Crystals that contain copper: calculated density, Young's modulus, bulk modulus and Poisson's ratio

We calculated the density, Young's modulus, bulk modulus and Poisson's ratio of 6 crystals that contain copper with PBE, using VASP 6.6.1, and collect the results in the table below.

```
crystal    structure  density (g/cm³)  Young's modulus (GPa)  bulk modulus (GPa)  Poisson's ratio
NbCu       NiAs type            7.807                   77.8               149.6            0.413
Al2CoCu      Heusler            5.889                  166.9               147.6            0.311
MnAlCoCu        P4mm            6.748                  169.7               141.5            0.300
LiCuHgI4        P222            5.035                   16.7                13.3            0.291
NbCu3SeS3        R3m            4.369                   60.2                37.1            0.229
Al3NiCu         P3m1            4.690                  197.5               119.0            0.223
```

Of all entries, the density is highest for NbCu, at 7.807 g/cm³, and lowest for NbCu3SeS3, at 4.369 g/cm³. For the majority of entries, a crystal whose Poisson's ratio is higher than that of another also has a higher density. Comparing Al2CoCu and MnAlCoCu shows a deviation from this behaviour, since Al2CoCu combines a higher Poisson's ratio (0.311 against 0.300) with a density that is lower (5.889 g/cm³ against 6.748 g/cm³).